The band gap and minimum optical phonon frequency of 12 crystals that contain calcium fill the table below. None of these numbers is measured. VASP 6.6.1 computes them all with PBE.

```
crystal    structure  band gap (eV)  min. optical phonon at Γ (cm⁻¹)
CaAl2         I4/mmm          0.000                              162
CaAlSi         P-6m2          0.000                              102
Ca2CdHgS4       P3m1          0.876                               17
CaMg2As2       P-3m1          1.261                              107
Ca2ScNbO6     P4/mmm          1.405                             -188
Ca2HN          P-3m1          1.676                              174
Ca3ZnO4        P-6m2          2.081                              102
CaHfSO2       P4/mmm          2.169                             -195
Sr2CaO3        P-3m1          3.326                               94
CaMoO4        I4_1/a          3.376                              111
CaLiInF6       P-31c          5.412                               78
Ca2ClF3          R3m          5.926                               94
```

Knowing the band gap of a crystal here tells us little about its minimum optical phonon frequency. In this table, a negative phonon frequency stands for an imaginary one. An imaginary frequency tells us that the structure is not stable in this form.